Calculated values of mean nearest-neighbour distance and surface energy are tabulated for 14 films that contain gallium. The method is MACE-MPA-0 and the program MACE 0.3.16.

| crystal | crystal structure | film | mean nearest-neighbour distance (Å) | surface energy (J/m²) |
|---|---|---|---|---|
| Al2GaSb3(010) | Imm2 | 19.6 Å | 2.67 | 0.5 |
| GaAlN2(100) | Pmn2_1 | 4.7 Å | 1.85 | 1.9 |
| Sc2AlGa3N6(10-10) | P31m | 4.9 Å | 1.91 | 1.4 |
| Ga3Co(100) | P4_2/mnm | 9.4 Å | 2.41 | 1.4 |
| GaNi7P2(100) | I4/mmm | 7.2 Å | 2.27 | 1.8 |
| Ga3In2As5(11-20) | R3m | 6.2 Å | 2.50 | 0.5 |
| Ga2Ni3Sb2(110) | C2/m | 10.9 Å | 2.41 | 0.9 |
| Ga2In3SbAs4(100) | Imm2 | 4.2 Å | 2.54 | 0.4 |
| Ga3AsPN(010) | Cm | 3.7 Å | 2.04 | 0.4 |
| GaBP2(100) | P-4m2 | 8.8 Å | 2.10 | 0.7 |
| Al2GaAs3(11-20) | P3m1 | 6.0 Å | 2.45 | 0.6 |
| Ga5AsP4(11-20) | R3m | 5.9 Å | 2.35 | 0.7 |
| Ga3Sb2As(11-20) | P3m1 | 4.2 Å | 2.55 | 0.4 |
| VGaC2(10-10) | P6_3mc | 14.3 Å | 1.90 | 1.5 |

Where the surface energy is higher, the mean nearest-neighbour distance is mostly smaller. Ga3Co(100) and Ga3AsPN(010) go against this: Ga3Co(100) has the higher surface energy (1.4 J/m² against 0.4 J/m²), yet its mean nearest-neighbour distance is larger (2.41 Å against 2.04 Å). Crystals that contain arsenic (6 of them) have an average surface energy of 0.5 J/m², and the others one of 1.3 J/m².